## Elastic constant C44, elastic constant C13 and lattice parameter a for crystals of space group I-42m that contain sulfur

Below you will find 9 crystals of space group I-42m that contain sulfur, each with its elastic constant C44, elastic constant C13 and lattice parameter a. These numbers were calculated, not measured: the method is r2SCAN, and the program is GPAW.

```json
[
  {"crystal": "Be2GaCuS4", "C44 (GPa)": 67.2, "C13 (GPa)": 72, "a (Å)": 5.090},
  {"crystal": "Zn2AlAgS4", "C44 (GPa)": 39.2, "C13 (GPa)": 65, "a (Å)": 5.533},
  {"crystal": "Zn2InCuS4", "C44 (GPa)": 45.5, "C13 (GPa)": 64, "a (Å)": 5.449},
  {"crystal": "InCd2CuS4", "C44 (GPa)": 30.7, "C13 (GPa)": 59, "a (Å)": 5.681},
  {"crystal": "AlCd2AgS4", "C44 (GPa)": 26.2, "C13 (GPa)": 58, "a (Å)": 5.819},
  {"crystal": "GaInAg2S4", "C44 (GPa)": 22.1, "C13 (GPa)": 56, "a (Å)": 5.503},
  {"crystal": "CdAg2SiS4", "C44 (GPa)": 19.4, "C13 (GPa)": 55, "a (Å)": 5.548},
  {"crystal": "Na2CdSiS4", "C44 (GPa)": 3.4, "C13 (GPa)": 30, "a (Å)": 5.514},
  {"crystal": "SrLi2GeS4", "C44 (GPa)": 26.7, "C13 (GPa)": 30, "a (Å)": 6.578}
]
```

As a general tendency, the elastic constant C13 is higher where the elastic constant C44 is higher. The trend is not followed by SrLi2GeS4 and GaInAg2S4. The elastic constant C44 of SrLi2GeS4 is higher (26.7 GPa, against 22.1 GPa for GaInAg2S4), while the elastic constant C13 of SrLi2GeS4, at 30 GPa, is lower than the 56 GPa of GaInAg2S4. AlCd2AgS4 and SrLi2GeS4 have nearly the same elastic constant C44 (26.2 GPa and 26.7 GPa), but clearly different values of the elastic constant C13: 58 GPa and 30 GPa.

These results don't tell us which crystals can be made in practice. Some of the crystals here exist only on paper.